## A table of crystals that contain barium with their band gap and volume per atom

For 15 crystals that contain barium, the band gap and volume per atom given below were calculated with WC using Quantum ESPRESSO.

| crystal | structure | band gap (eV) | volume per atom (Å³) |
|---|---|---|---|
| BaVO3 | cubic perovskite | 0.0 | 12.0 |
| Ba3AsN | Pm-3m | 0.0 | 30.9 |
| BaTaO3 | cubic perovskite | 0.0 | 13.5 |
| Ba2TiTaO6 | Fm-3m | 0.0 | 13.2 |
| BaPtSi3 | I4mm | 0.0 | 19.4 |
| Ba3SeO2 | P-3m1 | 1.3 | 25.0 |
| BaSrBrN | R3m | 1.5 | 26.0 |
| Ba2NaReO6 | Fm-3m | 2.0 | 14.1 |
| BaZr2SnO6 | Amm2 | 3.1 | 14.6 |
| BaZrO3 | cubic perovskite | 3.2 | 14.7 |
| BaZrO3 | I4/mcm | 3.2 | 14.6 |
| BaZr2PbO6 | P4/mmm | 3.3 | 14.5 |
| Ba2ZrHfO6 | Fm-3m | 3.3 | 14.5 |
| BaZr2PbO6 | Amm2 | 3.4 | 14.6 |
| CsBaI3 | Pnma | 3.6 | 48.3 |

In this table, the volume per atom and the band gap show no clear relation. The 11 crystals that contain oxygen have a mean volume per atom of 15.0 Å³, the others one of 31.1 Å³.

With WC, calculated band gaps tend to fall below the measured values.